For 6 crystals that contain aluminium, the table gives the volume per atom and c-axis Drude plasma energy as calculated with PBEsol in VASP.

| crystal | structure | volume per atom (Å³) | c-axis Drude plasma energy (eV) |
|---|---|---|---|
| Hf2Al3Ni | R-3m | 15.9 | 4.0 |
| Ti2AlW | P4/mmm | 15.8 | 3.4 |
| Al2CuPt | P3m1 | 14.5 | 7.2 |
| TiAl2Cu | P4/mmm | 14.3 | 5.1 |
| Al2Cu2Ag | R-3m | 14.1 | 7.4 |
| AlNiAg | I4mm | 13.6 | 5.9 |

The volume per atom ranges from 13.6 Å³ for AlNiAg to 15.9 Å³ for Hf2Al3Ni. Where the volume per atom is larger, the c-axis Drude plasma energy tends to be lower. The tendency fails for Hf2Al3Ni against Ti2AlW: the volume per atom of Hf2Al3Ni is larger (15.9 Å³ versus 15.8 Å³), and still its c-axis Drude plasma energy is higher (4.0 eV versus 3.4 eV). If we take the 3 crystals that contain copper, their volume per atom averages 14.3 Å³. The rest average 15.1 Å³.